Listed: density of states near the Fermi level and net spin moment per atom of 6 crystals of space group Pmm2, computed with revTPSS in VASP. Prior to these calculations, all structures had been relaxed with PBE. No calculation was needed for the mean atomic mass, which follows directly from the formula.

\begin{tabular}{lrrr}
\hline
crystal & DOS within 0.2 eV of the Fermi level (states/eV per atom) & net moment per atom (μB) & mean atomic mass (u) \\
\hline
Co5Ru3 & 1.118 & 0.86 & 74.7 \\
Co2Ni2PdPt3 & 1.106 & 0.88 & 115.9 \\
Co5Cu3 & 0.783 & 1.05 & 60.7 \\
Fe3Co5 & 0.769 & 2.14 & 57.8 \\
MnFe2Pt & 0.742 & 2.36 & 90.4 \\
MnPC & 0.420 & 1.01 & 32.6 \\
\hline
\end{tabular}

A larger net spin moment per atom mostly goes with a lower density of states near the Fermi level here. Against this trend, the density of states near the Fermi level of Fe3Co5 (0.769 states/eV per atom) is higher than that of MnPC (0.420 states/eV per atom), even though the net spin moment per atom of Fe3Co5 (2.14 μB) is larger than that of MnPC (1.01 μB). MnFe2Pt has the largest net spin moment per atom in the table, at 2.36 μB. Co5Ru3 has the smallest, at 0.86 μB.